### Table: defect formation energy and density of states near the Fermi level of fluorine interstitials

Entries: 8 fluorine interstitials. Columns: defect formation energy and density of states near the Fermi level, as calculated with PBEsol in VASP.

```
crystal   crystal structure                            defect  defect formation energy (eV)  DOS within 0.4 eV of the Fermi level (states/eV per atom)
Si3Ge4Sn               P3m1  F interstitial, cell of 33 atoms                        −2.704                                                       0.09
PbHCl              P6_3/mmc  F interstitial, cell of 25 atoms                        −2.496                                                       0.13
SiGe2Pb               P-4m2  F interstitial, cell of 33 atoms                        −2.288                                                       0.19
TaSiC2               P6_3mc  F interstitial, cell of 33 atoms                        −1.871                                                       0.33
Si2GeC                P-4m2  F interstitial, cell of 33 atoms                        −1.730                                                       0.19
ScAs              rock salt  F interstitial, cell of 33 atoms                        −1.544                                                       0.16
RuO2               P4_2/mnm  F interstitial, cell of 25 atoms                         1.801                                                       0.63
MnO2               P4_2/mnm  F interstitial, cell of 25 atoms                         2.956                                                       0.33
```

Of all entries, the F interstitial in RuO2 has the highest density of states near the Fermi level at 0.63 states/eV per atom, while the F interstitial in Si3Ge4Sn has the lowest at 0.09 states/eV per atom. In most cases a higher defect formation energy comes with a higher density of states near the Fermi level. The comparison between the F interstitial in ScAs and the F interstitial in TaSiC2 breaks the pattern. The defect formation energy is −1.544 eV for the F interstitial in ScAs and −1.871 eV for the F interstitial in TaSiC2, but the density of states near the Fermi level of the F interstitial in ScAs, 0.16 states/eV per atom, is lower than the 0.33 states/eV per atom found for the F interstitial in TaSiC2.